For 10 crystals of space group I4_1/a that contain selenium, the lattice parameter c and mean nearest-neighbour distance were calculated with PBEsol using VASP and are given below.

| crystal | c (Å) | mean nearest-neighbour distance (Å) |
|---|---|---|
| CaMoSe4 | 15.72 | 2.4394 |
| SrMoSe4 | 16.41 | 2.4578 |
| SrWSe4 | 16.35 | 2.4625 |
| BaMoSe4 | 17.08 | 2.4781 |
| HfGeSe4 | 13.74 | 2.4947 |
| LaNbSe4 | 14.93 | 2.5163 |
| BiAsSe4 | 15.18 | 2.5202 |
| WAsSe4 | 12.22 | 2.5642 |
| ZrHfSe4 | 13.33 | 2.6105 |
| HfSnSe4 | 13.74 | 2.6304 |

With 2.6304 Å, the mean nearest-neighbour distance of HfSnSe4 is the largest in the table. That of CaMoSe4, 2.4394 Å, is the smallest. A larger lattice parameter c is in general accompanied by a smaller mean nearest-neighbour distance.

The tendency is not followed by BaMoSe4 and CaMoSe4. Although the lattice parameter c of BaMoSe4 is larger (17.08 Å against 15.72 Å), its mean nearest-neighbour distance is larger than that of CaMoSe4 (2.4781 Å against 2.4394 Å). A steady rise of the mean nearest-neighbour distance is found along the series CaMoSe4 2.4394 Å, SrMoSe4 2.4578 Å, BaMoSe4 2.4781 Å, where only one element changes down a group.